### Results for crystals that contain selenium (degree of spin polarisation near the Fermi level and maximum atomic spin moment)

Here are 7 crystals that contain selenium. For each I give the degree of spin polarisation near the Fermi level and maximum atomic spin moment as I calculated them at the PBE level with SIESTA. I should mention that the geometries were relaxed beforehand with rev-vdW-DF2.

```
crystal,structure,degree of spin polarisation (%),max. spin moment of an atom (μB)
VSnSe2S2,P3m1,78,1.3
MnWSe2S2,P3m1,61,1.5
ReSnSe2S2,P3m1,58,0.8
VWSe2S2,P3m1,51,0.9
MnFeSe2,P-4m2,19,2.0
VCrTe2Se2,P-6m2,17,1.6
CrNiAs2Se6,C2,13,2.5
```

As far as I can see, degree of spin polarisation near the Fermi level tends to drop as maximum atomic spin moment rises in this set. An exception I noticed is VSnSe2S2: its maximum atomic spin moment of 1.3 μB is above the 0.8 μB of ReSnSe2S2, but its degree of spin polarisation near the Fermi level, 78 %, is higher than the 58 % I get for ReSnSe2S2. MnWSe2S2 and VWSe2S2 likewise do not fit. Although the maximum atomic spin moment of MnWSe2S2 is larger (1.5 μB versus 0.9 μB), MnWSe2S2 has a degree of spin polarisation near the Fermi level of 61 %, which is higher than the 51 % I got for VWSe2S2. If I take only the 4 crystals that contain sulfur, the degree of spin polarisation near the Fermi level averages 62 %. The others average 16 %. I get the highest degree of spin polarisation near the Fermi level for VSnSe2S2 (78 %) and the lowest degree of spin polarisation near the Fermi level for CrNiAs2Se6 (13 %). Calculations of this kind do not tell us whether all of these crystals can actually be made, and some of them exist only on paper.